### Computed mean nearest-neighbour distance and layer spacing, sheets that contain tellurium

For 19 sheets that contain tellurium I calculated the mean nearest-neighbour distance and layer spacing with MACE-MPA-0+D3(BJ), using MACE. The results are in the table.

```
crystal                            form  mean nearest-neighbour distance (Å)  layer spacing (Å)
CaAsTe3                        2 layers                                2.715              6.911
Sb4Te3Se3                      3 layers                                2.890              9.579
Mo3Te2S4                       2 layers                                2.477              6.446
Ga3In3TeSe5                    2 layers                                2.552              8.329
Sb2Te2Se        turned 180°, Te over Sb                                2.950              9.910
BiSbTe2Se       turned 180°, Te over Bi                                2.981             10.030
HgPbTe2      parallel, Te over a hollow                                2.900              7.990
InTe                           2 layers                                2.820              8.884
GaSbTeSe2                      3 layers                                2.741              9.378
BiSb3Te6                       2 layers                                3.032             10.043
Sb2TeSe2                       2 layers                                2.904              9.512
Ga4TeSeS2                      2 layers                                2.435              7.986
ScSbTeSe2                      3 layers                                2.799              9.529
MoTeSe          turned 180°, Te over Se                                2.605              7.408
InSb3Te3Se3                    2 layers                                2.859              9.602
BiSbTe2S           parallel, Te over Sb                                2.970             10.065
Bi2Te2Se        turned 180°, Te over Bi                                3.053             10.184
Ga5InTe5Se                     2 layers                                2.576              7.302
MoTeS         parallel, S over a hollow                                2.523              6.644
```

Bi2Te2Se has the largest mean nearest-neighbour distance in the table, 3.053 Å, and Ga4TeSeS2 has the smallest mean nearest-neighbour distance, 2.435 Å. Sorting by layer spacing roughly sorts by mean nearest-neighbour distance too, since larger layer spacings tend to come with larger mean nearest-neighbour distances. I note ScSbTeSe2 against HgPbTe2 as an exception: the layer spacing is 9.529 Å vs. 7.990 Å, so the layer spacing of ScSbTeSe2 is larger, while its mean nearest-neighbour distance, 2.799 Å, is smaller than the 2.900 Å I get for HgPbTe2.